# Table of work function, surface energy, mean nearest-neighbour distance and density of states near the Fermi level for films that contain molybdenum

Below are work function, surface energy, mean nearest-neighbour distance and density of states near the Fermi level for 13 films that contain molybdenum. All numbers come from LDA calculations run in Quantum ESPRESSO 7.5.

| crystal | crystal structure | film | work function (eV) | surface energy (J/m²) | mean nearest-neighbour distance (Å) | DOS within 0.2 eV of the Fermi level (states/eV per atom) |
|---|---|---|---|---|---|---|
| TiMoN2(11-20) | P-6m2 | 8.6 Å | 4.317 | 2.62 | 2.0302 | 0.671 |
| Nb2W3Mo2(100) | C2/m | 9.9 Å | 4.140 | 3.54 | 2.6587 | 0.765 |
| TiMo(010) | Cmme | 9.1 Å | 4.806 | 2.50 | 2.5920 | 1.428 |
| WMoSi4(100) | C2/m | 3.9 Å | 4.588 | 2.71 | 2.4748 | 1.172 |
| Mo2N(10-11) | R-3m | 12.2 Å | 4.259 | 2.80 | 2.0814 | 0.620 |
| WMoN2(11-20) | P6_3/mmc | 5.6 Å | 4.572 | 2.74 | 2.0579 | 0.547 |
| Ru3Mo(0001) | P6_3/mmc | 12.9 Å | 5.015 | 2.93 | 2.5615 | 0.939 |
| Ni3Mo(100) | Pmmn | 8.3 Å | 5.339 | 2.77 | 2.4346 | 0.864 |
| NiMo2B2(010) | Immm | 6.7 Å | 5.372 | 3.57 | 2.0164 | 0.463 |
| TiTaWMo(010) | Cmm2 | 4.5 Å | 4.893 | 2.83 | 2.5342 | 1.055 |
| HfMoCN(11-20) | P3m1 | 5.9 Å | 4.187 | 3.10 | 2.0552 | 0.581 |
| NbMo5(010) | Cmmm | 6.7 Å | 4.994 | 3.36 | 2.6649 | 0.968 |
| Mo2P2O(0001) | R-3m | 18.6 Å | 5.015 | 1.08 | 2.0475 | 0.764 |

Of all entries, NbMo5(010) has the largest mean nearest-neighbour distance (2.6649 Å) and NiMo2B2(010) the smallest (2.0164 Å). Crystals with a higher density of states near the Fermi level mostly have a larger mean nearest-neighbour distance as well, though not in every case. WMoSi4(100) and Nb2W3Mo2(100) go against this: WMoSi4(100) has the higher density of states near the Fermi level (1.172 states/eV per atom against 0.765 states/eV per atom), yet its mean nearest-neighbour distance is smaller, 2.4748 Å against 2.6587 Å. Compare Nb2W3Mo2(100) and Mo2P2O(0001). Their densities of states near the Fermi level almost match (0.765 states/eV per atom, 0.764 states/eV per atom), while their mean nearest-neighbour distances differ clearly (2.6587 Å, 2.0475 Å).